The table lists band gaps for 10 crystals of space group Cm that contain phosphorus, calculated with PBE in GPAW 26.7.0. Structural relaxation preceded these calculations and was done with PBEsol. The mean atomic mass column follows directly from each formula and was not calculated.

```
crystal     mean atomic mass (u)  band gap (eV)
AlBP2                       24.9          0.546
Al7AsP6                     32.1          1.480
Al4SbAsP2                   45.8          0.852
AlSbP2                      52.7          0.393
Ga7SbAs2P4                  63.1          0.818
NbAsP                       66.3          0.000
Ga4SbAsP2                   67.2          0.331
Ga5InSb3P3                  76.8          0.000
In4SbAsP2                   89.7          0.000
In4Sb3P                    106.9          0.000
```

The series Al4SbAsP2 0.852 eV, Ga4SbAsP2 0.331 eV, In4SbAsP2 0.000 eV varies one element down a group, and the band gap goes down with every step. The mean atomic mass and the band gap largely run against each other: a higher mean atomic mass usually comes with a smaller band gap. An exception: the mean atomic mass of Al4SbAsP2 is higher than that of AlBP2 (45.8 u against 24.9 u), whereas its band gap is larger (0.852 eV against 0.546 eV). The mean band gap is 0.000 eV for the 3 crystals that contain indium and 0.631 eV for the remainder.